### Computed formation energy, Young's modulus and elastic constant C33 for a set of crystals that contain aluminium

The following table reports calculated formation energy, Young's modulus and elastic constant C33 for 12 crystals that contain aluminium, obtained with PET-MAD-S 1.6 in UPET 0.3.1.

| crystal | structure | formation energy (eV/atom) | Young's modulus (GPa) | C33 (GPa) |
|---|---|---|---|---|
| ScAlGaN3 | P3m1 | -1.2640 | 368 | 534 |
| NbAl2WN4 | P3m1 | -0.9579 | 300 | 545 |
| Al2InPN2 | P3m1 | -0.5861 | 157 | 280 |
| Ti3Al2Mo3C4 | P-3m1 | -0.5738 | 263 | 284 |
| AlGa4InP6 | P3m1 | -0.5037 | 113 | 173 |
| Al5Sb2P3 | R3m | -0.4575 | 90 | 138 |
| TiAl3 | I4/mmm | -0.4406 | 202 | 201 |
| Al2GaSbAs2 | P3m1 | -0.4137 | 88 | 124 |
| TiAl6W | P4/mmm | -0.3276 | 217 | 277 |
| AlGa2As2N | I-4m2 | -0.2940 | 131 | 141 |
| Al5PtW2 | P4/mmm | -0.1712 | 211 | 286 |
| LiY6Al | P-6m2 | -0.0200 | 40 | 71 |

With a Young's modulus of 368 GPa, ScAlGaN3 stands at the upper end of the range, while LiY6Al, at 40 GPa, marks the lower end. A higher Young's modulus is, for most of the crystals, accompanied by a higher elastic constant C33. Comparing ScAlGaN3 and NbAl2WN4 shows a deviation from this behaviour, since ScAlGaN3 combines a higher Young's modulus (368 GPa against 300 GPa) with an elastic constant C33 that is lower (534 GPa against 545 GPa). The 4 crystals that contain nitrogen have a mean Young's modulus of 239 GPa, compared with 153 GPa for the remaining crystals.